Computed values for crystals that contain lead: band gap and formation energy

For 7 crystals that contain lead we have calculated the band gap and formation energy with PBE, using GPAW, and the results are collected in the following table. One column stands apart: the mean atomic mass is fixed by the formula and is not a result of the calculations. As a rule, PBE gives band gaps smaller than those found in experiment.

| crystal | structure | band gap (eV) | formation energy (eV/atom) | mean atomic mass (u) |
|---|---|---|---|---|
| Pt4Si3Pb3 | P-6m2 | 0.00 | −0.2054 | 149 |
| Pd5Pb3 | Pbam | 0.00 | −0.2026 | 144 |
| ZnPb2Te3 | I4/mmm | 0.00 | −0.2629 | 144 |
| Pb4TeS3 | C2/m | 0.54 | −0.4865 | 132 |
| BaAl2SiPb | P3m1 | 0.00 | −0.1666 | 85 |
| TiSnPb2O6 | I4/m | 2.21 | −1.8085 | 68 |
| Sr2TiPbO6 | I4/m | 1.60 | −2.3795 | 53 |

The highest formation energy in the table belongs to BaAl2SiPb (−0.1666 eV/atom), the lowest to Sr2TiPbO6 (−2.3795 eV/atom). On the whole, the formation energy is lower where the band gap is larger. This is a tendency, not a strict law. One departure from the rule is found in TiSnPb2O6, whose band gap of 2.21 eV is larger than the 1.60 eV of Sr2TiPbO6, while its formation energy of −1.8085 eV/atom is higher than the −2.3795 eV/atom of Sr2TiPbO6.